This table gives calculated density and volume per atom for 13 crystals of two elements. The calculations used PBE and were run in VASP. Unlike the other columns, the mean atomic mass needs no calculation. The formula gives it.

| crystal | structure | density (g/cm³) | mean atomic mass (u) | volume per atom (Å³) |
|---|---|---|---|---|
| MoBi3 | Cu3Au type | 11.28 | 180.72 | 26.61 |
| NdNb | rock salt | 9.09 | 118.57 | 21.67 |
| WSi2 | Cmmm | 6.66 | 80.00 | 19.96 |
| Al4Pt | P-6m2 | 5.80 | 60.60 | 17.35 |
| Tl2H3 | R-3m | 8.26 | 82.36 | 16.56 |
| W3N2 | P-62m | 13.16 | 115.91 | 14.62 |
| Ru3S | Cu3Au type | 10.16 | 83.82 | 13.70 |
| ZrC | WC type | 6.29 | 51.62 | 13.62 |
| Mo3H | I4/mcm | 8.82 | 72.21 | 13.59 |
| SnO3 | R-3m | 6.15 | 41.68 | 11.25 |
| Ni2Cu | P-3m1 | 8.91 | 60.31 | 11.24 |
| SiB2 | CdI2 type | 3.24 | 16.57 | 8.49 |
| B3C2 | Pm-3m | 2.68 | 11.29 | 6.99 |

There is a clear tendency here. Where the volume per atom is larger, the mean atomic mass is usually higher too. Compare WSi2 and W3N2. The volume per atom is 19.96 Å³ for WSi2 and 14.62 Å³ for W3N2, so WSi2 has the larger volume per atom. Still, its mean atomic mass of 80.00 u is lower than the 115.91 u of W3N2. Another exception is Al4Pt compared with Ru3S. Its volume per atom is larger, 17.35 Å³ against 13.70 Å³. Its mean atomic mass, at 60.60 u, is nonetheless lower than that of Ru3S, at 83.82 u. Of all entries, MoBi3 has the largest volume per atom (26.61 Å³) and B3C2 the smallest volume per atom (6.99 Å³).